# Table of mean nearest-neighbour distance, lattice parameter c and band gap for crystals of space group Pmn2_1

For each of the 6 crystals of space group Pmn2_1 below, the mean nearest-neighbour distance, lattice parameter c and band gap were calculated with rSCAN, using VASP.

| crystal | mean nearest-neighbour distance (Å) | c (Å) | band gap (eV) |
|---|---|---|---|
| Li2AlGaO4 | 1.824 | 4.94 | 4.500 |
| GaAlN2 | 1.897 | 5.08 | 3.480 |
| Mg2TeSe | 2.628 | 7.10 | 2.526 |
| Li2AlFeO4 | 1.828 | 4.93 | 2.507 |
| InAlN2 | 1.943 | 5.27 | 1.514 |
| Hf2TiNbN4 | 2.188 | 5.26 | 0.000 |

- In terms of mean nearest-neighbour distance, Mg2TeSe comes top with 2.628 Å and Li2AlGaO4 bottom with 1.824 Å.
- Where the mean nearest-neighbour distance is larger, the lattice parameter c is usually larger too, although the relation is not strict.
- Compare Li2AlFeO4 and Li2AlGaO4: the mean nearest-neighbour distance is larger for Li2AlFeO4 (1.828 Å as opposed to 1.824 Å), yet the lattice parameter c of Li2AlFeO4 is smaller, at 4.93 Å against 4.94 Å.